# Table of defect formation energy and maximum shift of a host atom: point defects in crystals that contain arsenic

This table collects 12 point defects in crystals that contain arsenic. Their defect formation energy and maximum shift of a host atom were calculated with MACE at the MACE-MPA-0 level.

```
crystal      crystal structure                                                            defect  defect formation energy (eV)  max. shift of a host atom (Å)
AlGa4As5                   I-4       Al-on-As antisite (next to 1 Al and 3 Ga), cell of 30 atoms                          1.86                          0.048
InNi6As                 P4/mmm              Ni vacancy (next to 4 As and 8 Ni), cell of 31 atoms                          0.45                          0.061
Al5As3P2                  Imm2                  P-on-As antisite (site 1 of 2), cell of 30 atoms                         -0.27                          0.068
Al4Ga4As5P3                 Pm                 Al-on-As antisite (site 1 of 5), cell of 32 atoms                          2.25                          0.116
Al2Ga4As3P3               P3m1                  Al-on-P antisite (site 3 of 3), cell of 36 atoms                          2.09                          0.140
K4BeAsP                    R3m                                Be-on-P antisite, cell of 28 atoms                          4.18                          0.155
Al3SbAs2                  P3m1                                 Al interstitial, cell of 49 atoms                          1.57                          0.157
In4SbAs2P                   Pm  Sb-on-In antisite (next to 1 As, 1 P and 2 Sb), cell of 32 atoms                          1.09                          0.168
AlGa2In3As6               P3m1                                 Ga interstitial, cell of 37 atoms                          1.92                          0.252
AlIn2AsP2                   Cm                                  O interstitial, cell of 37 atoms                         -2.36                          0.498
Ga3In3As5P                Pmm2               In vacancy (next to 2 As and 2 P), cell of 23 atoms                          2.47                          0.508
AlInAs2                  P-4m2                                 As interstitial, cell of 33 atoms                          2.15                          1.284
```

Of all entries, the Al-on-As antisite in AlGa4As5 has the smallest maximum shift of a host atom and the As interstitial in AlInAs2 the largest, at 0.048 Å and 1.284 Å respectively. We see no clear connection between maximum shift of a host atom and defect formation energy across these crystals. The mean maximum shift of a host atom is 0.462 Å for the 6 crystals that contain indium and 0.114 Å for all the others. The defects are neutral, and their energies are for atoms exchanged with the pure elements.